Calculated band gap, mean nearest-neighbour distance and density of crystals with the spinel structure that contain oxygen

Calculated band gap, mean nearest-neighbour distance and density are given for 9 crystals with the spinel structure that contain oxygen, using AM05 as implemented in SIESTA. The formula alone determines the mean atomic mass listed in the table.

| crystal | band gap (eV) | mean nearest-neighbour distance (Å) | mean atomic mass (u) | density (g/cm³) |
|---|---|---|---|---|
| LiTi2O4 | 0.000 | 1.9954 | 24 | 3.758 |
| NaTi2O4 | 0.000 | 2.0301 | 26 | 3.769 |
| ZnIn2O4 | 1.255 | 2.0795 | 51 | 6.571 |
| MgIn2O4 | 1.821 | 2.0978 | 45 | 5.726 |
| Mg2SnO4 | 1.842 | 2.0272 | 33 | 4.731 |
| CdAl2O4 | 2.752 | 1.9751 | 33 | 5.124 |
| Li2MoO4 | 3.827 | 1.8883 | 25 | 3.791 |
| ZnAl2O4 | 4.064 | 1.9278 | 26 | 4.550 |
| Na2MoO4 | 4.279 | 1.9650 | 29 | 3.541 |

- The data show a tendency for band gap to be smaller where mean nearest-neighbour distance is larger.
- For MgIn2O4 and LiTi2O4, the trend is reversed: 2.0978 Å against 1.9954 Å in mean nearest-neighbour distance, but 1.821 eV against 0.000 eV in band gap, so the band gap of MgIn2O4 is larger.
- A further exception is Na2MoO4: its mean nearest-neighbour distance of 1.9650 Å is larger than the 1.8883 Å of Li2MoO4, yet its band gap of 4.279 eV is larger than that of Li2MoO4 (3.827 eV).
- We find the smallest mean nearest-neighbour distance for Li2MoO4, 1.8883 Å, and the largest for MgIn2O4, 2.0978 Å.